The elastic constant C11, density and Poisson's ratio of crystals that contain rubidium

For 8 crystals that contain rubidium, the elastic constant C11, density and Poisson's ratio were calculated with PET-MAD-S 1.6 using UPET 0.3.1, and the results are given in the following table.

| crystal | structure | C11 (GPa) | density (g/cm³) | Poisson's ratio |
|---|---|---|---|---|
| Rb4ZnP2 | R-3m | 26 | 2.91 | 0.32 |
| RbNaF2 | P4/mmm | 60 | 3.27 | 0.28 |
| Rb2Mg2SbP | P4mm | 63 | 3.42 | 0.21 |
| RbBr2F | P4/mmm | 30 | 3.66 | 0.37 |
| RbKZrF6 | P-3m1 | 57 | 3.70 | 0.27 |
| RbTe2Se6 | R-3m | 29 | 4.31 | 0.41 |
| RbAgS | P4/nmm | 51 | 4.87 | 0.29 |
| Rb2KAu3Sb2 | R-3m | 33 | 6.63 | 0.37 |

The highest Poisson's ratio in the table was that of RbTe2Se6 (0.41), and the lowest was that of Rb2Mg2SbP (0.21). The table showed a tendency for the Poisson's ratio to be lower in crystals where the elastic constant C11 was higher. One exception was RbBr2F, whose elastic constant C11 of 30 GPa was higher than the 26 GPa of Rb4ZnP2, while its Poisson's ratio, 0.37, was higher than that of Rb4ZnP2, 0.32.